Results for crystals that contain iodine: band gap and effective electron mass

Calculations with PBE in GPAW 26.7.0 give the band gap and effective electron mass of 8 crystals that contain iodine. The table collects the results. The crystal structures had been relaxed beforehand with PBEsol. The mean atomic mass in the table was not computed. It is fixed by the chemical formula.

```
crystal              band gap (eV)  mean atomic mass (u)  electron mass (mₑ)
Cs2Ge2I3Cl3 (P-4m2)          0.411                  89.8                 0.1
Zn2AsI (P3m1)                0.347                  83.1                 0.1
Cs2Pb2I3Br3 (Cmmm)           1.324                 130.1                 0.2
CsNaPb2I6 (P4/mmm)           1.234                 133.2                 0.2
SrZnAsI (Pmm2)               0.933                  88.7                 0.2
TlSbI4 (Cmmm)                0.508                 139.0                 0.3
Na3I2Cl (C2/c)               3.722                  59.7                 0.3
CsSnIBrCl (Pmmm)             1.370                  98.8                 0.7
```

The band gap reaches its maximum for Na3I2Cl and its minimum for Zn2AsI. The two values are 3.722 eV and 0.347 eV. Crystals with a larger effective electron mass tend to have a larger band gap as well. The rule is not strict. Not every pair follows this. TlSbI4 has an effective electron mass of 0.3 mₑ, and Cs2Pb2I3Br3 one of 0.2 mₑ. The band gap of TlSbI4 is smaller, however, at 0.508 eV compared with 1.324 eV. Consider the 3 crystals that contain chlorine. Their mean band gap is 1.834 eV. The remaining crystals average 0.869 eV. Whether all of these crystals can be made is not shown by such calculations. Some of them are purely theoretical.